Using MACE and MACE-MPA-0, we obtained the surface energy and mean nearest-neighbour distance of 16 films with (111) faces, listed in the table that follows.

```
crystal     crystal structure    film  surface energy (J/m²)  mean nearest-neighbour distance (Å)
Zr3Al(111)         Cu3Au type   7.6 Å                  1.543                                 2.99
LuGa3(111)         Cu3Au type   7.3 Å                  0.910                                 2.89
Ta(111)                   bcc  12.5 Å                  2.663                                 2.78
IrSn2(111)           fluorite   7.3 Å                  0.723                                 2.75
Cd3Ni(111)         Cu3Au type   4.7 Å                  0.484                                 2.72
Al3Rh(111)         Cu3Au type  13.3 Å                  0.847                                 2.66
W(111)                    bcc   5.5 Å                  3.836                                 2.61
Al3Ni(111)         Cu3Au type  11.1 Å                  0.670                                 2.60
AlFe3(111)         Cu3Au type   6.2 Å                  1.953                                 2.52
Fe3Ge(111)         Cu3Au type   8.3 Å                  1.615                                 2.52
TaCo3(111)         Cu3Au type   8.3 Å                  2.533                                 2.51
FeNi3(111)         Cu3Au type  10.2 Å                  2.299                                 2.46
Al2Cu(111)       antifluorite   6.6 Å                  1.131                                 2.46
Na2O(111)        antifluorite  16.0 Å                  0.296                                 2.41
CoSi2(111)           fluorite   6.1 Å                  1.472                                 2.29
Cu2O(111)               Pn-3m   9.9 Å                  0.784                                 1.86
```

W(111) has the highest surface energy in the table, at 3.836 J/m², and Na2O(111) has the lowest surface energy, at 0.296 J/m². In this table, the mean nearest-neighbour distance shows no clear dependence on the surface energy.